# A computational survey of minimum direct gap and volume per atom in crystals of space group P3m1

Using SIESTA 5.4.2 at the PBEsol+D3 level, I obtained the minimum direct gap and volume per atom for 18 crystals of space group P3m1, as tabulated below. I list the mean atomic mass for reference. It follows from the chemical formula rather than from the calculations.

| crystal | minimum direct gap (eV) | volume per atom (Å³) | mean atomic mass (u) |
|---|---|---|---|
| GaAlN2 | 2.939 | 10.89 | 31.2 |
| MgZn3O4 | 1.319 | 11.70 | 35.6 |
| Si2PbC3 | 1.483 | 12.80 | 49.9 |
| GaInN2 | 0.336 | 13.43 | 53.1 |
| GaBP2 | 1.064 | 15.63 | 35.6 |
| SrGaSiH | 1.101 | 17.87 | 46.6 |
| NaLiS2 | 1.093 | 18.46 | 23.5 |
| GaAlP2 | 1.635 | 20.35 | 39.7 |
| Zn2SeS | 1.723 | 20.76 | 60.4 |
| MgZnCdS3 | 1.873 | 21.91 | 49.7 |
| Al2GaAs3 | 1.237 | 22.78 | 58.1 |
| Al2Ga2Se3S | 1.389 | 23.40 | 57.8 |
| SnSeS | 0.880 | 23.47 | 76.6 |
| Al2SbP | 0.318 | 24.55 | 51.7 |
| Mg4TeS3 | 1.409 | 24.79 | 40.1 |
| AlGa2Sb3 | 0.362 | 28.71 | 88.6 |
| MgCd2Te3 | 1.252 | 33.24 | 105.3 |
| CdPbI4 | 2.274 | 36.67 | 137.9 |

- In terms of volume per atom, CdPbI4 (36.67 Å³) and GaAlN2 (10.89 Å³) mark the two ends of the set.
- A larger volume per atom mostly goes along with a higher mean atomic mass in this set.
- Compare Mg4TeS3 and Zn2SeS. The volume per atom of Mg4TeS3 is larger (24.79 Å³ against 20.76 Å³), but its mean atomic mass is lower (40.1 u against 60.4 u), contrary to the tendency.
- I find a mean volume per atom of 30.61 Å³ for the 3 crystals that contain cadmium, and of 19.31 Å³ for all others.